**Effective hole mass and elastic constant C33 of crystals of two elements**

We ran GFN1-xTB calculations in tblite for 14 crystals of two elements, and the table gives their effective hole mass and elastic constant C33.

| crystal | hole mass (mₑ) | C33 (GPa) |
|---|---|---|
| Si7Ge3 (R3m) | 0.207 | 151.47 |
| GeC (R-3m) | 0.245 | 356.08 |
| Si9Sn (I-4m2) | 0.250 | 124.28 |
| BAs (wurtzite) | 0.263 | 406.46 |
| Si9Sn (I-4) | 0.274 | 128.81 |
| BP (wurtzite) | 0.293 | 417.38 |
| BP (P-6m2) | 0.305 | 22.85 |
| GeC (P3m1) | 0.503 | 350.52 |
| GeC (wurtzite) | 0.581 | 370.81 |
| WS2 (R3m) | 0.600 | 75.74 |
| WS2 (P6_3/mmc) | 0.640 | 81.89 |
| WSe2 (P6_3/mmc) | 0.770 | 77.22 |
| BN (wurtzite) | 0.974 | 1041.26 |
| CuCl (wurtzite) | 2.658 | 87.26 |

No crystal here exceeds the elastic constant C33 of BN, which is 1041.26 GPa, and none falls below that of BP (P-6m2), which is 22.85 GPa. The elastic constants C33 do not follow the effective hole masses in any recognisable pattern. Replacing one element by its heavier group neighbours, as in BN 1041.26 GPa, BP (wurtzite) 417.38 GPa, BAs 406.46 GPa, decreases the elastic constant C33 each time.